## Table of substitution energy and distance to the site's neighbours for point defects in crystals that contain vanadium

The calculations used PBEsol as implemented in the unnamed code. They were carried out for 13 point defects in crystals that contain vanadium. The table gives the resulting substitution energy and distance to the site's neighbours.

```
crystal  crystal structure                      defect  substitution energy (eV)  mean distance to neighbours (Å)
VRh                 P4/mmm  Ni-doped, cell of 32 atoms                     0.350                           2.6124
VMoN2                P-6m2  Sn-doped, cell of 32 atoms                     4.832                           2.2981
V3Cu2               I4/mmm  Zn-doped, cell of 25 atoms                    -0.105                           2.7054
VAlFe2             Heusler  Zn-doped, cell of 32 atoms                     1.402                           2.4924
Ta2V3Mn               R-3m  Nb-doped, cell of 24 atoms                     0.770                           2.5315
Ta3VO10               Amm2  Mo-doped, cell of 42 atoms                     2.572                           1.8659
V5Mo                 P-3m1  Nb-doped, cell of 36 atoms                     0.279                           2.6308
V3Pt                 Pm-3n  Ta-doped, cell of 32 atoms                     0.204                           2.8081
V2AlC             P6_3/mmc   B-doped, cell of 32 atoms                     0.810                           2.0378
Na3VO4               I-42m  Ti-doped, cell of 32 atoms                     1.639                           1.8140
VWO4                  Cmmm   N-doped, cell of 24 atoms                     2.674                           1.8851
V3Ge                 Pm-3n  Si-doped, cell of 32 atoms                    -0.531                           2.5919
TaV4Mo               F-43m  Nb-doped, cell of 24 atoms                     0.701                           2.5250
```

Sn-doped VMoN2 has the highest substitution energy of the table, 4.832 eV. Si-doped V3Ge has the lowest, -0.531 eV. The distance to the site's neighbours and the substitution energy tend to move in opposite directions. This holds for most entries. Sn-doped VMoN2 does not fit this pattern when set beside Ti-doped Na3VO4. Its distance to the site's neighbours is larger, 2.2981 Å against 1.8140 Å. Its substitution energy is higher, 4.832 eV against 1.639 eV. The 3 crystals that contain oxygen have a mean substitution energy of 2.295 eV. The others have a mean of 0.871 eV. Each defect is neutral. Its energy counts exchanged atoms against the pure elements.